**Calculated mean nearest-neighbour distance and band gap for sheets that contain sulfur**

The table below lists 7 sheets that contain sulfur. For each crystal it gives the mean nearest-neighbour distance and band gap. All values were calculated with PBEsol in VASP.

```
crystal	mean nearest-neighbour distance (Å)	band gap (eV)
Sc2SbAsTe5S	2.70	0.337
Ga3Sb3Te2Se6S	2.66	0.207
Re2Te3S	2.52	0.000
CdBiS2Cl	2.50	1.260
Al6Te2Se3S	2.44	1.909
VReSe2S2	2.38	1.155
TiVS4	2.35	0.000
```

Sorting the crystals by band gap does not sort them by mean nearest-neighbour distance. No clear link between the two appears here. Take the 3 crystals that contain selenium. Their band gap averages 1.090 eV. The other crystals average 0.399 eV.